We look at the effective hole mass, effective electron mass and extinction coefficient at 193 nm of 12 crystals that contain nitrogen. The numbers are calculated, not measured. The method is r2SCAN, and the program is VASP.

```
crystal,hole mass (mₑ),electron mass (mₑ),extinction coefficient at 193 nm
CuCSN (P6_3mc),0.8,0.76,0.7
CuTeCN (P6_3mc),0.4,0.67,1.0
Ge2PN3 (P2_1),0.6,0.57,1.6
ScB3N4 (P-43m),1.6,0.49,1.2
Mg2PN3 (Cmc2_1),1.2,0.40,0.5
Al3B3SbP2N3 (P31m),0.4,0.28,1.5
GaN (zinc blende),0.4,0.17,0.9
Al6As5N (P31m),0.3,0.17,2.7
AlGa4In3N8 (Pm),0.4,0.14,1.2
CaMg2SbN (P4/mmm),0.1,0.10,1.8
CaMg2PN (P4/mmm),0.2,0.10,2.1
CaMg2AsN (P4/mmm),0.2,0.07,2.0
```

The highest extinction coefficient at 193 nm in the table is that of Al6As5N. The lowest is that of Mg2PN3. A higher extinction coefficient at 193 nm usually means a smaller effective hole mass in this table. The link is a tendency, not an exact one.

Compare Al6As5N with CaMg2SbN. The extinction coefficient at 193 nm of Al6As5N is higher, 2.7 against 1.8. But the effective hole mass of Al6As5N is larger, 0.3 mₑ against 0.1 mₑ. We see the same break with Ge2PN3 and CuTeCN. For Ge2PN3, the extinction coefficient at 193 nm is 1.6. For CuTeCN, it is 1.0. So Ge2PN3 has the higher extinction coefficient at 193 nm of the two. Still, its effective hole mass is larger: 0.6 mₑ for Ge2PN3 and 0.4 mₑ for CuTeCN.